# Table of band gaps for crystals of space group C2/m

Here the calculated band gaps are shown for 15 crystals of space group C2/m. The values come from LDA calculations carried out in FLEUR. The crystal structures used here were relaxed beforehand with rev-vdW-DF2. The mean atomic mass follows from the formula of each crystal, so it is known before any calculation is run.

```
crystal     mean atomic mass (u)  band gap (eV)
GeSnBi4Se8                 118.5          0.167
Pt3Se4S2                   107.2          0.000
MnI2                       102.9          0.867
PtSeS                      102.0          0.000
PtSn3Se8                    98.6          0.323
CdSn3Se4                    98.1          0.000
ZrSn2Se6                    89.2          0.000
CdSn3S4                     74.6          0.187
PtSnS4                      73.7          0.605
MnBr2                       71.6          1.223
MoSn2S6                     58.4          0.000
Sn2OF2                      58.3          2.361
ZrSnS4                      56.4          0.000
Sn2H2S                      54.3          0.304
Sn2H2O                      51.1          0.153
```

In this table, the mean atomic mass and the band gap show no clear relation to each other. A similar mean atomic mass does not mean a similar band gap here. The mean atomic mass is 58.4 u for MoSn2S6 and 58.3 u for Sn2OF2, while the band gap is 0.000 eV and 2.361 eV.